The following data cover 8 crystals of space group P-43m that contain nitrogen. For each, the table gives the heat capacity at 300 K, density and mean nearest-neighbour distance, calculated with PBEsol in VASP.

```
crystal    isobaric heat capacity at 300 K (J/(K·mol of atoms))  density (g/cm³)  mean nearest-neighbour distance (Å)
In4SbN3                                                      22              6.7                                2.293
Ga4SbN3                                                      22              6.1                                2.102
Ga4P3N                                                       21              4.5                                2.154
Li4Zn4PN3                                                    21              4.6                                2.180
Ga4AsN3                                                      20              5.9                                2.053
Ga4PN3                                                       20              5.5                                2.032
ScB3N4                                                       14              3.6                                1.689
AlB3N4                                                       11              3.4                                1.637
```

Of the crystals listed, 4 contain gallium. Their mean heat capacity at 300 K is 21 J/(K·mol of atoms), while that of the others is 17 J/(K·mol of atoms). The mean nearest-neighbour distance and the heat capacity at 300 K tend to go together here. Where the mean nearest-neighbour distance is larger, the heat capacity at 300 K is mostly higher as well. Compare Li4Zn4PN3 with Ga4SbN3: the mean nearest-neighbour distance of Li4Zn4PN3 is larger (2.180 Å against 2.102 Å), while its heat capacity at 300 K is lower (21 J/(K·mol of atoms) against 22 J/(K·mol of atoms)). This runs against the tendency.